# Films that contain nitrogen: ionisation energy, electron affinity and minimum direct gap

For 6 films that contain nitrogen, the ionisation energy, electron affinity and minimum direct gap were calculated with vdW-DF, using SIESTA. The results are collected in the table that follows. The crystal structures used here had previously been relaxed with PBE.

```
crystal,crystal structure,film,ionisation energy (eV),electron affinity (eV),minimum direct gap (eV)
Al5As2N3(100),I-4m2,3.5 Å,3.75,3.368,0.4
GaN(110),zinc blende,9.6 Å,5.82,4.274,1.6
Si3N4(0001),P6_3/m,4.4 Å,5.89,4.678,1.3
Al2PN(11-20),R3m,8.7 Å,5.07,4.130,1.1
Sn3N4(0001),P6_3/m,3.5 Å,6.06,4.869,1.3
AlBN2(11-20),P3m1,7.2 Å,5.06,2.568,2.5
```

There is a general tendency for the electron affinity to be larger where the ionisation energy is higher. One departure from the rule concerns AlBN2(11-20) and Al5As2N3(100). Although AlBN2(11-20) has the higher ionisation energy (5.06 eV, compared with 3.75 eV), its electron affinity of 2.568 eV is smaller than the 3.368 eV of Al5As2N3(100). Averaged over the 3 crystals that contain aluminium, the ionisation energy is 4.63 eV. For the remainder, the average is 5.92 eV.